# Computed maximum shift of a host atom, defect formation energy and outward shift of the neighbours for point defects in crystals that contain arsenic

For this sheet I ran MACE-MPA-0 calculations in MACE on 17 point defects in crystals that contain arsenic. The table gives the resulting maximum shift of a host atom, defect formation energy and outward shift of the neighbours.

| crystal | crystal structure | defect | max. shift of a host atom (Å) | defect formation energy (eV) | mean outward shift of neighbours (Å) |
|---|---|---|---|---|---|
| Al3GaAs3P | R3m | As vacancy (site 2 of 3), cell of 31 atoms | 0.438 | 3.43 | -0.312 |
| Al4InAs2P3 | R3m | P vacancy (next to 3 Al and 1 In), cell of 29 atoms | 0.808 | 2.97 | -0.252 |
| Al5As2P3 | I-4m2 | Al-on-P antisite (site 1 of 2), cell of 50 atoms | 0.194 | 2.90 | 0.156 |
| AlGa7As8 | Cm | Ga vacancy (site 1 of 5), cell of 31 atoms | 0.258 | 2.48 | -0.254 |
| GaInAsP | Pmm2 | As vacancy, cell of 31 atoms | 0.586 | 1.99 | -0.354 |
| Ga2SbAs | R3m | As vacancy, cell of 27 atoms | 2.563 | 1.98 | -0.652 |
| AlIn2As3 | I-4m2 | As-on-Al antisite, cell of 30 atoms | 0.121 | 1.82 | 0.115 |
| Al2SbAs | P3m1 | Al vacancy (next to 1 As and 3 Sb), cell of 35 atoms | 0.382 | 1.82 | -0.305 |
| GaInSbAs | P3m1 | As vacancy (next to 4 In), cell of 35 atoms | 0.528 | 1.72 | -0.509 |
| W2As3 | C2/m | W vacancy (6-fold site), cell of 29 atoms | 0.134 | 1.32 | -0.086 |
| Al3Sb2As | Imm2 | Sb-on-Al antisite (next to 1 As and 3 Sb), cell of 30 atoms | 0.280 | 1.29 | 0.204 |
| AsP | – | P vacancy (site 2 of 3), sheet, cell of 35 atoms | 1.710 | 1.00 | -0.434 |
| NaSrAs | P-62m | Na vacancy, cell of 26 atoms | 0.114 | 0.92 | -0.031 |
| NiIrAs | P4/nmm | As-on-Ir antisite, cell of 24 atoms | 0.233 | 0.67 | 0.031 |
| In2SbAs | R3m | As-on-Sb antisite, cell of 28 atoms | 0.136 | -0.29 | -0.133 |
| Al4AsP3 | Amm2 | P-on-As antisite, −1.2% biaxial strain in the (001) plane, cell of 32 atoms | 0.068 | -0.41 | -0.063 |
| Ga4SbAs3 | P-43m | As-on-Sb antisite, cell of 32 atoms | 0.124 | -0.49 | -0.124 |

Among these crystals, the maximum shift of a host atom of the As vacancy in Ga2SbAs is largest, at 2.563 Å, while that of the P-on-As antisite in Al4AsP3 is smallest, at 0.068 Å. The outward shift of the neighbours and the maximum shift of a host atom tend to move in opposite directions: where the outward shift of the neighbours is larger, the maximum shift of a host atom is mostly smaller. Not every pair follows this. For the Sb-on-Al antisite in Al3Sb2As the outward shift of the neighbours is 0.204 Å and for the As-on-Sb antisite in Ga4SbAs3 it is -0.124 Å, so the Sb-on-Al antisite in Al3Sb2As has the larger outward shift of the neighbours, yet the maximum shift of a host atom of the Sb-on-Al antisite in Al3Sb2As, 0.280 Å, is larger than that of the As-on-Sb antisite in Ga4SbAs3, 0.124 Å. I treat the defects as neutral and take the pure elements as the source and sink of exchanged atoms.